## Maximum gap near the Fermi level and distance to the site's neighbours of bismuth-doped crystals

For 10 bismuth-doped crystals I calculated the maximum gap near the Fermi level and distance to the site's neighbours with r2SCAN, running the calculations in VASP. The table lists the results.

```
crystal	crystal structure	defect	max. gap near the Fermi level (eV)	mean distance to neighbours (Å)
SiO2	I-42d	Bi-doped, cell of 48 atoms	4.128	2.10
Hf2CN4	P-3m1	Bi-doped, cell of 28 atoms	2.279	2.24
MgHfIn2O6	P-3m1	Bi-doped, cell of 40 atoms	1.034	2.42
Si	C2/m	Bi-doped, cell of 32 atoms	0.263	2.68
Si4Sn	C2/m	Bi-doped, cell of 30 atoms	0.410	2.69
SiGe3	R3m	Bi-doped, cell of 28 atoms	0.322	2.71
ZnHgSeS	P3m1	Bi-doped, cell of 36 atoms	0.607	2.79
MnCd3Te4	Pmm2	Bi-doped, cell of 32 atoms	0.867	2.84
CaCl2	Pnnm	Bi-doped, cell of 24 atoms	2.704	2.95
Sb2Te3	–	Bi-doped, sheet, cell of 35 atoms	0.829	3.00
```

In this table I see no clear relation between the maximum gap near the Fermi level and the distance to the site's neighbours. The maximum gap near the Fermi level is largest for Bi-doped SiO2, at 4.128 eV, and smallest for Bi-doped Si, at 0.263 eV.